### Transverse speed of sound, estimated Vickers hardness, longitudinal speed of sound and elastic constant C12 of crystals of space group R3m

The data set covers 10 crystals of space group R3m. For each of them the table gives the transverse speed of sound, estimated Vickers hardness, longitudinal speed of sound and elastic constant C12, calculated with MACE-MPA-0+D3(BJ) in MACE 0.3.16. These results do not establish that all of the crystals can be produced. Some of them have so far only been described on paper.

```json
[
  {"crystal": "AlGa2In2Sb5", "transverse speed of sound (km/s)": 2.0, "estimated Vickers hardness (GPa)": 3.2, "longitudinal speed of sound (km/s)": 3.8, "C12 (GPa)": 34},
  {"crystal": "AlGaIn3As5", "transverse speed of sound (km/s)": 2.1, "estimated Vickers hardness (GPa)": 3.5, "longitudinal speed of sound (km/s)": 4.2, "C12 (GPa)": 45},
  {"crystal": "Al5As3P2", "transverse speed of sound (km/s)": 3.4, "estimated Vickers hardness (GPa)": 5.6, "longitudinal speed of sound (km/s)": 6.7, "C12 (GPa)": 68},
  {"crystal": "Ga2In2Sb3As", "transverse speed of sound (km/s)": 2.0, "estimated Vickers hardness (GPa)": 3.2, "longitudinal speed of sound (km/s)": 3.8, "C12 (GPa)": 36},
  {"crystal": "Ga3BP4", "transverse speed of sound (km/s)": 3.3, "estimated Vickers hardness (GPa)": 6.4, "longitudinal speed of sound (km/s)": 6.2, "C12 (GPa)": 69},
  {"crystal": "Al4GaSb4P", "transverse speed of sound (km/s)": 2.5, "estimated Vickers hardness (GPa)": 4.0, "longitudinal speed of sound (km/s)": 4.8, "C12 (GPa)": 46},
  {"crystal": "Al2AsP", "transverse speed of sound (km/s)": 3.5, "estimated Vickers hardness (GPa)": 5.8, "longitudinal speed of sound (km/s)": 6.9, "C12 (GPa)": 70},
  {"crystal": "Al2Ga2InSb5", "transverse speed of sound (km/s)": 2.1, "estimated Vickers hardness (GPa)": 3.5, "longitudinal speed of sound (km/s)": 4.1, "C12 (GPa)": 37},
  {"crystal": "AlGaIn3N5", "transverse speed of sound (km/s)": 2.9, "estimated Vickers hardness (GPa)": 7.9, "longitudinal speed of sound (km/s)": 5.6, "C12 (GPa)": 84},
  {"crystal": "Al4SbAsP2", "transverse speed of sound (km/s)": 3.2, "estimated Vickers hardness (GPa)": 5.2, "longitudinal speed of sound (km/s)": 6.3, "C12 (GPa)": 62}
]
```

In this table AlGaIn3N5 reaches the highest elastic constant C12, 84 GPa, while AlGa2In2Sb5 has the lowest elastic constant C12, 34 GPa. As a rule, the estimated Vickers hardness is higher where the elastic constant C12 is higher, though not in every case. Against this tendency, the estimated Vickers hardness of Al2AsP (5.8 GPa) is lower than that of Ga3BP4 (6.4 GPa), although Al2AsP has a higher elastic constant C12 (70 GPa against 69 GPa). I split the table into the 5 crystals that contain antimony and the others. The mean elastic constant C12 is 43 GPa for the first group and 67 GPa for the second.